For 12 crystals of space group Amm2, the density of states near the Fermi level and volume per atom were calculated with PBE. The calculations were performed with the unnamed code, and the results are collected in the table.

```
crystal      DOS within 0.2 eV of the Fermi level (states/eV per atom)  volume per atom (Å³)
FeCo9                                                            0.936                 10.95
Mn5FeSn2                                                         0.842                 13.80
Co9Ag                                                            0.805                 11.57
TiTaMo4                                                          0.651                 16.15
TiAl2CoAg2                                                       0.605                 15.27
TiFe2SnH2                                                        0.590                 10.93
Sr4Al2PN                                                         0.468                 29.34
PtRu3Si2Ge2                                                      0.434                 14.35
ZrWSi2Ge2                                                        0.362                 15.90
ZrHf3CN3                                                         0.281                 12.08
IrWO5                                                            0.253                 13.30
Ta2WCN2                                                          0.054                 10.82
```

The volume per atom is largest for Sr4Al2PN (29.34 Å³) and smallest for Ta2WCN2 (10.82 Å³). For the crystals in the table, the volume per atom gives no clear indication of the density of states near the Fermi level. The calculations do not establish that each of these crystals can be made, and several are known only as hypothetical structures.